The maximum atomic spin moment, work function and surface energy of 7 films that contain ruthenium are listed below. They were computed with Quantum ESPRESSO, using PBE.

```
crystal       crystal structure    film  max. spin moment of an atom (μB)  work function (eV)  surface energy (J/m²)
Fe2NiRu(110)             P4/mmm   8.4 Å                               2.9               4.758                  2.009
CoRu(001)                  P2/m   6.4 Å                               1.5               4.980                  2.271
MnRuP2(010)              Pmc2_1  12.2 Å                               1.1               4.244                  2.312
CoRuSi2(100)               P2_1  13.8 Å                               0.7               4.438                  2.354
Co2Ru(0001)           CdI2 type   6.2 Å                               1.7               4.976                  2.376
Fe2Ru(001)                 Fmmm  12.4 Å                               2.8               4.675                  2.493
CoIrRu(100)                Imm2   5.4 Å                               1.6               4.744                  2.797
```

The surface energy ranges from 2.009 J/m² for Fe2NiRu(110) to 2.797 J/m² for CoIrRu(100). The surface energy does not follow the work function in any clear way in this table. For Fe2NiRu(110) and CoIrRu(100), the work function is nearly the same, 4.758 eV against 4.744 eV. The surface energy differs clearly, 2.009 J/m² against 2.797 J/m².